We list 10 crystals of space group I4/m in the table below. Each row shows the Young's modulus, Debye temperature, elastic constant C11 and mean nearest-neighbour distance of one crystal. These values were computed with PET-OMat-S in UPET.

```
crystal   Young's modulus (GPa)  elastic Debye temperature (K)  C11 (GPa)  mean nearest-neighbour distance (Å)
Tl2Te5                       26                            125         29                                 2.96
Al2TeSe4                     44                            235         41                                 2.49
Hf5Se4                      120                            254        134                                 2.76
Hf5S4                       140                            294        153                                 2.65
Ba2LaVO6                    100                            332        180                                 2.15
Fe4W                        201                            382        219                                 2.45
ThAl4C4                     235                            579        296                                 2.07
Ni4W                        238                            404        313                                 2.54
LuSc4N5                     351                            718        379                                 2.25
Nb4C5                       366                            682        443                                 2.18
```

The highest elastic constant C11 belongs to Nb4C5. The lowest elastic constant C11 belongs to Tl2Te5. In most cases, the crystal with the higher Debye temperature also has the higher elastic constant C11. ThAl4C4 and Ni4W go against this tendency. The Debye temperature of ThAl4C4 is higher, at 579 K against 404 K. Yet its elastic constant C11 is lower, at 296 GPa against 313 GPa.